Here the calculated formation energy and band gap are shown for 7 crystals of space group Pm. The values come from rVV10 calculations carried out in VASP. The mean atomic mass in the table is not a result of the calculations. It follows directly from the chemical formula.

<table>
<tr><th>crystal</th><th>formation energy (eV/atom)</th><th>band gap (eV)</th><th>mean atomic mass (u)</th></tr>
<tr><td>Mn2Ge2TeSe2S</td><td>−0.1897</td><td>0.0</td><td>71.6</td></tr>
<tr><td>Nb2S3O</td><td>−1.4664</td><td>0.0</td><td>49.7</td></tr>
<tr><td>Al4B4AsN7</td><td>−0.7849</td><td>0.0</td><td>20.3</td></tr>
<tr><td>Cu2Ge2TeSe2S</td><td>−0.1315</td><td>0.0</td><td>73.7</td></tr>
<tr><td>TiSnPb2S6</td><td>−0.7225</td><td>0.0</td><td>77.3</td></tr>
<tr><td>Mo3TeO12</td><td>−1.7290</td><td>0.0</td><td>38.0</td></tr>
<tr><td>W4Te7Se</td><td>−0.0157</td><td>0.7</td><td>142.3</td></tr>
</table>

At −0.0157 eV/atom, the formation energy of W4Te7Se is the highest in this set, while Mo3TeO12 has the lowest formation energy, −1.7290 eV/atom. Across most of the table, the crystals with a higher formation energy are also the ones with a higher mean atomic mass. One exception is Mn2Ge2TeSe2S compared with TiSnPb2S6: its formation energy is higher, −0.1897 eV/atom against −0.7225 eV/atom, but its mean atomic mass of 71.6 u is lower than the 77.3 u of TiSnPb2S6.

Not every crystal considered here is necessarily one that can be made, and calculations like these do not settle the question. Some exist only on paper.